A table of maximum zone-centre phonon frequency without LO shift, elastic constant C44, shear modulus and elastic constant C11 for crystals that contain aluminium

In this example, UPET and PET-OMat-S were used to calculate the maximum zone-centre phonon frequency without LO shift, elastic constant C44, shear modulus and elastic constant C11 for 12 crystals that contain aluminium, and the results are collected in the table below.

```
crystal             max. phonon at Γ, no LO shift (cm⁻¹)  C44 (GPa)  shear modulus (GPa)  C11 (GPa)
AlCoIr2 (P3m1)                                    368.98     104.37                128.2        417
Nb3Al4C6 (R-3m)                                   784.64     132.91                127.5        380
Ti2AlMoC2 (P6_3mc)                                654.74     135.93                126.5        335
Ti6AlBSb (P-6)                                    548.10      91.24                 75.7        218
TiAlIr (P3m1)                                     335.02      54.20                 65.3        248
AlB2Sb2As (P3m1)                                  598.12      53.52                 60.3        166
AlNiCu2 (R-3m)                                    332.78      52.99                 52.6        205
YAlN2 (P-6m2)                                     638.72     107.28                 39.2        176
TiAlCoMo (F-43m)                                  326.51      50.84                 35.4        182
AlIn4P2N3 (R3m)                                   689.94      33.54                 31.9        120
AlGaPt (R-3m)                                     272.36      20.62                 24.7        150
ScAlCdAg (F-43m)                                  242.40      46.92                 24.1         85
```

Among these crystals, Ti2AlMoC2 has the highest elastic constant C44 (135.93 GPa). The lowest value, 20.62 GPa, is found for AlGaPt. Next, compare shear modulus and elastic constant C44. In this table, a higher shear modulus usually goes along with a higher elastic constant C44. Exceptions do occur, such as TiAlIr compared with YAlN2. With 65.3 GPa against 39.2 GPa, TiAlIr has the higher shear modulus, but its elastic constant C44 (54.20 GPa) is lower than that of YAlN2 (107.28 GPa). Another counterexample comes from AlCoIr2 and Ti2AlMoC2. If you look at the shear modulus, AlCoIr2 has the higher value (128.2 GPa against 126.5 GPa). Now look at the elastic constant C44. Here AlCoIr2 has 104.37 GPa and Ti2AlMoC2 has 135.93 GPa, so the elastic constant C44 of AlCoIr2 is lower than that of Ti2AlMoC2.